### Crystals that contain gallium: density, formation energy and volume per atom

For 7 crystals that contain gallium we calculated density, formation energy and volume per atom with rev-vdW-DF2, using VASP, and collected the results in the table.

| crystal | structure | density (g/cm³) | formation energy (eV/atom) | volume per atom (Å³) |
|---|---|---|---|---|
| GaAgBr2Cl2 | C2/m | 4.593 | −0.882 | 24.6 |
| Sc2GaCu | P4/mmm | 5.201 | −0.470 | 17.8 |
| Al2Ga3Sb2N3 | R3m | 5.280 | −0.233 | 17.3 |
| YGa2B3As6 | P3m1 | 5.564 | 0.077 | 17.7 |
| GaInBN3 | Cmcm | 5.655 | −0.092 | 11.6 |
| Ga4In2Se9 | C2/m | 5.703 | −0.432 | 23.7 |
| GaAuH4 | Cmmm | 6.506 | 0.294 | 11.5 |

The volume per atom and the formation energy tend to move in opposite directions: a larger volume per atom usually comes with a lower formation energy. YGa2B3As6 and Al2Ga3Sb2N3 go against this. The volume per atom is 17.7 Å³ for YGa2B3As6 and 17.3 Å³ for Al2Ga3Sb2N3, while the formation energy is 0.077 eV/atom for YGa2B3As6 and −0.233 eV/atom for Al2Ga3Sb2N3, so YGa2B3As6 has the higher formation energy despite its larger volume per atom. The formation energy ranges from −0.882 eV/atom for GaAgBr2Cl2 up to 0.294 eV/atom for GaAuH4.